We calculated the lattice parameter c, formation energy and mean nearest-neighbour distance of 7 crystals of space group I4/m that contain oxygen with LDA, using Quantum ESPRESSO. The results are collected in the table.

```
crystal      c (Å)  formation energy (eV/atom)  mean nearest-neighbour distance (Å)
Ca2TiPtO6    7.739                      -2.725                                 2.01
Sr2TiPtO6    7.819                      -2.752                                 2.05
Sr2HfTiO6    7.991                      -3.670                                 2.08
Sr2RuPbO6    8.369                      -2.082                                 2.09
Sr2RuSnO6    8.048                      -2.330                                 2.09
Sr2ZrHfO6    8.240                      -3.731                                 2.16
Sr2ZrHfS2O4  9.998                      -3.023                                 2.31
```

Of the crystals in the table, Sr2ZrHfS2O4 has the largest mean nearest-neighbour distance (2.31 Å) and Ca2TiPtO6 the smallest (2.01 Å). In most cases, the crystals with a larger lattice parameter c are also those with a larger mean nearest-neighbour distance. The tendency does not hold for Sr2RuPbO6 and Sr2ZrHfO6. With 8.369 Å against 8.240 Å, Sr2RuPbO6 has the larger lattice parameter c, but with 2.09 Å against 2.16 Å, its mean nearest-neighbour distance is smaller.